### Calculated maximum zone-centre phonon frequency without LO shift and minimum optical phonon frequency of elemental crystals

The table below lists 6 elemental crystals with their maximum zone-centre phonon frequency without LO shift and minimum optical phonon frequency, all calculated with PBE+D3 in CP2K 2026.2.

```
crystal,"max. phonon at Γ, no LO shift (cm⁻¹)",min. optical phonon at Γ (cm⁻¹)
S (P3_121),472,111.95
In (Cmce),151,48.29
Au (hcp),149,33.56
Sb (R-3m),147,103.06
Te (P3_221),126,79.81
Te (P3_121),126,78.74
```

For this set of crystals, knowing the maximum zone-centre phonon frequency without LO shift tells us little about the minimum optical phonon frequency. Au and Sb have nearly the same maximum zone-centre phonon frequency without LO shift (149 cm⁻¹ and 147 cm⁻¹), but clearly different minimum optical phonon frequencies: 33.56 cm⁻¹ for Au and 103.06 cm⁻¹ for Sb.